**Crystals of space group P-42m that contain sulfur: band gaps**

The table below gives calculated band gaps for 7 crystals of space group P-42m that contain sulfur, obtained with HSE06@PBE as implemented in GPAW. All structures were relaxed with PBE in an earlier step, and were not relaxed again for these calculations. The column giving mean atomic mass is obtained from each formula and is not an outcome of the calculations.

| crystal | band gap (eV) | mean atomic mass (u) |
|---|---|---|
| MgZn6CdS8 | 3.022 | 49.09 |
| CaZn6CdS8 | 2.897 | 50.08 |
| Li3PSe2S2 | 2.884 | 34.23 |
| Zr3HfS8 | 2.083 | 59.05 |
| MgCd3Se2S2 | 1.990 | 72.95 |
| Zn2CdHgS4 | 1.880 | 71.50 |
| CaCdHg6S8 | 1.004 | 100.78 |

MgZn6CdS8 has the largest band gap of all entries, at 3.022 eV. At the other end is CaCdHg6S8, with 1.004 eV. Sorting the table by band gap shows that the mean atomic mass is mostly lower where the band gap is larger, though not in every case. MgZn6CdS8 and Li3PSe2S2 go against this tendency. The band gap of MgZn6CdS8 is larger (3.022 eV compared with 2.884 eV), but its mean atomic mass, at 49.09 u, is higher than the 34.23 u of Li3PSe2S2.